This table covers 7 crystals that contain zirconium. Their density of states near the Fermi level and net spin moment per atom were calculated with SCAN using VASP. All structures were first relaxed with PBEsol. The column of mean atomic masses is taken from the formulas and not from the calculations.

```
crystal     structure  DOS within 0.2 eV of the Fermi level (states/eV per atom)  net moment per atom (μB)  mean atomic mass (u)
SrZrFe4Ge4       C2/m                                                        0.5                     0.901                    69
ZrHfCrN3         P3m1                                                        0.3                     0.357                    61
ZrRuPb2O6       Fm-3m                                                        0.6                     0.000                    70
Ba2ZrRuO6       Fm-3m                                                        0.7                     0.000                    56
ZrTi2CrN4        P2/m                                                        0.5                     0.014                    37
Ca2ZrRuO6       Fm-3m                                                        0.6                     0.000                    37
Zr3CrN4         Pm-3m                                                        0.3                     0.412                    48
```

A higher density of states near the Fermi level goes, on the whole, with a smaller net spin moment per atom. Compared with ZrHfCrN3, SrZrFe4Ge4 has a higher density of states near the Fermi level, 0.5 states/eV per atom against 0.3 states/eV per atom. Even so, its net spin moment per atom of 0.901 μB is larger than that of ZrHfCrN3, 0.357 μB. The 3 crystals that contain oxygen have a mean net spin moment per atom of 0.000 μB. The others average 0.421 μB.